### Computed values of formation energy, density and mean nearest-neighbour distance for crystals of space group Cm

For 16 crystals of space group Cm, the formation energy, density and mean nearest-neighbour distance were calculated with LDA, using CP2K. The results are given in the table below. Unlike the other columns, the mean atomic mass is not calculated but taken from the formula.

| crystal | formation energy (eV/atom) | density (g/cm³) | mean nearest-neighbour distance (Å) | mean atomic mass (u) |
|---|---|---|---|---|
| ScIn3O6 | -2.26 | 6.4 | 2.06 | 48.5 |
| YScAl2N4 | -1.75 | 4.8 | 2.05 | 30.5 |
| Zn2AlAgS3O | -1.09 | 4.6 | 2.07 | 47.2 |
| CdSnI3Br | -0.92 | 5.5 | 2.92 | 115.3 |
| GaCuI3Br | -0.68 | 5.8 | 2.67 | 99.0 |
| Cd4TeSeS2 | -0.53 | 5.5 | 2.57 | 90.0 |
| Al4SbAsP2 | -0.46 | 3.4 | 2.40 | 45.8 |
| MoTeSe | -0.42 | 7.5 | 2.58 | 100.8 |
| Al2GaSb2N | -0.33 | 5.2 | 2.16 | 63.5 |
| Al2In4P3N3 | -0.32 | 5.0 | 2.11 | 54.0 |
| TiMoSnTe6 | -0.30 | 7.2 | 2.75 | 114.2 |
| TiMoH | -0.30 | 7.4 | 1.81 | 48.3 |
| AlGa3Sb2N2 | -0.25 | 5.8 | 2.10 | 63.5 |
| Ge2Bi2Te3S2 | -0.14 | 6.6 | 2.65 | 112.2 |
| Si7Sn | 0.08 | 3.1 | 2.36 | 39.4 |
| Si7Ge3Sn2 | 0.10 | 4.1 | 2.39 | 54.3 |

The largest mean nearest-neighbour distance in the table belongs to CdSnI3Br, at 2.92 Å, and the smallest to TiMoH, at 1.81 Å. The table shows a tendency for the mean nearest-neighbour distance to be larger in crystals whose mean atomic mass is higher. One exception concerns AlGa3Sb2N2 and Al4SbAsP2. The mean atomic mass is higher for AlGa3Sb2N2 (63.5 u) than for Al4SbAsP2 (45.8 u), while the mean nearest-neighbour distance of AlGa3Sb2N2, at 2.10 Å, is smaller than that of Al4SbAsP2, at 2.40 Å.